The table below has 8 crystals that contain silicon in it. The columns are Drude plasma energy, product of resistivity and mean free path and density of states near the Fermi level. None of it is measured. It all comes from PBEsol runs in VASP 6.6.1.

| crystal | structure | Drude plasma energy (eV) | resistivity × mean free path (×10⁻¹⁶ Ω m²) | DOS within 0.2 eV of the Fermi level (states/eV per atom) |
|---|---|---|---|---|
| Zr3MoSi2 | Fmm2 | 3.459 | 15.430 | 0.6 |
| ZrVSi2 | P4/mmm | 3.461 | 13.408 | 0.8 |
| ZrTiSi2 | P2/m | 4.575 | 13.101 | 0.5 |
| TaSi2 | Cmcm | 4.660 | 12.858 | 0.4 |
| NiPdSi2 | Pmm2 | 5.337 | 12.862 | 0.3 |
| ScSi2 | Cmcm | 5.365 | 12.622 | 0.4 |
| CaSi2 | fluorite | 6.047 | 12.877 | 0.4 |
| SiSn | I-4m2 | 9.384 | 7.701 | 0.4 |

The density of states near the Fermi level runs from 0.3 states/eV per atom for NiPdSi2 up to 0.8 states/eV per atom for ZrVSi2. Put the Drude plasma energy next to the density of states near the Fermi level. Mostly, when one goes up, the other goes down. But look at SiSn and NiPdSi2. SiSn has the higher Drude plasma energy, 9.384 eV against 5.337 eV. Yet its density of states near the Fermi level is higher: 0.4 states/eV per atom against 0.3 states/eV per atom. Split the table. The 3 crystals that contain zirconium have a mean density of states near the Fermi level of 0.6 states/eV per atom. The others have 0.4 states/eV per atom.